The values below are maximum shift of a host atom, outward shift of the neighbours and density of states near the Fermi level of 8 point defects in crystals that contain nitrogen, computed with PBEsol as implemented in Quantum ESPRESSO.

\begin{tabular}{lrrrrr}
\hline
crystal & crystal structure & defect & max. shift of a host atom (Å) & mean outward shift of neighbours (Å) & DOS within 0.4 eV of the Fermi level (states/eV per atom) \\
\hline
V2N & P-31m & N vacancy (site 2 of 2), cell of 26 atoms & 0.02 & -0.01 & 0.70 \\
Zr3N2 & R-3c & N vacancy, cell of 29 atoms & 0.06 & 0.05 & 0.56 \\
W3Mo2N5 & P-6m2 & W vacancy (site 2 of 2), cell of 39 atoms & 0.15 & 0.03 & 0.46 \\
TaNbCN & Amm2 & Nb vacancy (site 1 of 3), cell of 23 atoms & 0.15 & 0.00 & 0.34 \\
Ti5CN4 & C2/m & Ti vacancy (next to 1 C and 5 N), cell of 29 atoms & 0.11 & 0.07 & 0.29 \\
HfTiCN & R3m & C vacancy (next to 6 Ti), cell of 31 atoms & 0.12 & 0.10 & 0.28 \\
ZrTiCN & R3m & Ti vacancy, cell of 27 atoms & 0.14 & 0.12 & 0.21 \\
ScN & rock salt & N vacancy, cell of 31 atoms & 0.07 & 0.07 & 0.15 \\
\hline
\end{tabular}

The density of states near the Fermi level ranges from 0.15 states/eV per atom for the N vacancy in ScN to 0.70 states/eV per atom for the N vacancy in V2N. In this table, the density of states near the Fermi level tends to fall as the outward shift of the neighbours rises. The tendency does not hold for the N vacancy in Zr3N2 and the Nb vacancy in TaNbCN. With 0.05 Å against 0.00 Å, the N vacancy in Zr3N2 leads in outward shift of the neighbours, while its density of states near the Fermi level of 0.56 states/eV per atom is higher than the 0.34 states/eV per atom of the Nb vacancy in TaNbCN.